The band gaps below were calculated for 14 crystals that contain aluminium with mBJ, using VASP. The structures used here were relaxed with r2SCAN in advance. The column of mean atomic mass follows directly from each formula.

\begin{tabular}{lrr}
\hline
crystal & band gap (eV) & mean atomic mass (u) \\
\hline
InAlSb2 (R3m) & 1.0 & 96.3 \\
AlGa3SbAs3 (Amm2) & 0.7 & 72.8 \\
AlGa2As3 (Cm) & 1.7 & 65.2 \\
LaLu5Al2O12 (Cm) & 5.4 & 63.0 \\
GaAlAs2 (I-42d) & 2.2 & 61.6 \\
La2LuAlO6 (P-6m2) & 5.1 & 57.6 \\
AlGaCu2Se2S2 (C2) & 1.7 & 55.7 \\
La3AlO6 (Cmc2\_1) & 4.9 & 54.0 \\
LiAlSe2 (I-42d) & 4.1 & 48.0 \\
La2AlFeO6 (C2/m) & 2.1 & 45.7 \\
AlInO3 (C2/m) & 4.5 & 38.0 \\
LaSc4AlN6 (C2/m) & 1.4 & 35.8 \\
SrTiAl2O6 (R32) & 2.2 & 28.5 \\
Al2CuO4 (Imma) & 2.1 & 25.9 \\
\hline
\end{tabular}

The largest band gap belongs to LaLu5Al2O12 (5.4 eV), the smallest to AlGa3SbAs3 (0.7 eV). Sorting by mean atomic mass leaves the band gap without a clear pattern.